# Calculated density, Young's modulus and longitudinal speed of sound for crystals that contain zirconium

This table gives calculated values of the density, Young's modulus and longitudinal speed of sound for 14 crystals that contain zirconium, obtained with SevenNet-l3i5 in SevenNet 0.13.0.

\begin{tabular}{lrrr}
\hline
crystal & density (g/cm³) & Young's modulus (GPa) & longitudinal speed of sound (km/s) \\
\hline
ZrIr3 (Cu3Au type) & 17.508 & 275.6 & 4.846 \\
Zr4Ti4Ag3Au (I4mm) & 7.683 & 86.6 & 4.502 \\
Zr4Ti4Ag3Hg (I4mm) & 7.593 & 81.9 & 4.333 \\
Zr3C2 (R-3c) & 6.285 & 193.9 & 6.703 \\
ZrHfGe2O6 (P4/mmm) & 6.078 & 158.7 & 6.278 \\
Ba2ZrTiO6 (Fm-3m) & 5.961 & 229.2 & 6.829 \\
SrZrAg2Te4 (Cmm2) & 5.630 & 26.2 & 2.416 \\
Zr2SiGeO8 (I-4) & 5.419 & 217.1 & 7.730 \\
Zr3Hf2S10 (C2/m) & 5.343 & 101.4 & 5.376 \\
KLaZr2O6 (P4/mmm) & 5.199 & 199.1 & 7.040 \\
ZrTiSi3Ge (C2) & 5.189 & 158.8 & 6.149 \\
Zr2NbSiO8 (Cmmm) & 5.142 & 246.7 & 8.095 \\
CaSc2ZrO6 (R3) & 4.090 & 172.8 & 7.596 \\
Sc2ZrSiO7 (Cm) & 3.587 & 99.2 & 6.751 \\
\hline
\end{tabular}

The Young's modulus is highest for ZrIr3 (275.6 GPa) and lowest for SrZrAg2Te4 (26.2 GPa). Sorted by Young's modulus, the crystals fall roughly into the same order by longitudinal speed of sound. A higher Young's modulus usually comes with a higher longitudinal speed of sound.

ZrIr3 and CaSc2ZrO6 run against this tendency. Although the Young's modulus of ZrIr3 is higher, 275.6 GPa as against 172.8 GPa, its longitudinal speed of sound (4.846 km/s) is lower than that of CaSc2ZrO6 (7.596 km/s). In the same way, the longitudinal speed of sound of ZrTiSi3Ge (6.149 km/s) is lower than that of Sc2ZrSiO7 (6.751 km/s), even though ZrTiSi3Ge has the higher Young's modulus of the two (158.8 GPa and 99.2 GPa respectively). Among the 3 crystals that contain silver, the Young's modulus averages 64.9 GPa, and among the others it averages 186.6 GPa.